This table holds 7 tin-doped crystals. The change in volume per atom, distance to the site's neighbours and substitution energy shown for each were calculated with PET-OMAD-S in UPET.

\begin{tabular}{lrrrrr}
\hline
crystal & crystal structure & defect & change in volume (\%) & mean distance to neighbours (Å) & substitution energy (eV) \\
\hline
LaPtSb & half-Heusler & Sn-doped, cell of 24 atoms & 0.1 & 2.91 & 0.446 \\
Mg5Pb & P-62m & Sn-doped, cell of 36 atoms & 0.2 & 3.22 & -0.282 \\
Ti3Al5 & Pmmm & Sn-doped, cell of 32 atoms & 1.0 & 2.87 & 0.135 \\
CdGeAs2 & I-42d & Sn-doped, cell of 32 atoms & 1.4 & 2.60 & -0.058 \\
SiGe & Imm2 & Sn-doped, cell of 32 atoms & 1.5 & 2.56 & 0.350 \\
AlGaPN & Pmm2 & Sn-doped, cell of 32 atoms & 1.8 & 2.29 & 1.136 \\
CoNi3Si8 & Pmmm & Sn-doped, cell of 24 atoms & 3.4 & 2.45 & 1.371 \\
\hline
\end{tabular}

As a rule, where the distance to the site's neighbours is larger, the change in volume per atom is smaller. Compare Sn-doped Mg5Pb with Sn-doped LaPtSb: with distance to the site's neighbours values of 3.22 Å and 2.91 Å, the distance to the site's neighbours of Sn-doped Mg5Pb is larger. Its change in volume per atom, however, is larger, at 0.2 % against 0.1 %. The distance to the site's neighbours ranges from 2.29 Å for Sn-doped AlGaPN up to 3.22 Å for Sn-doped Mg5Pb. For the defect energies, the defects are neutral and any atom added or removed is exchanged with its pure element.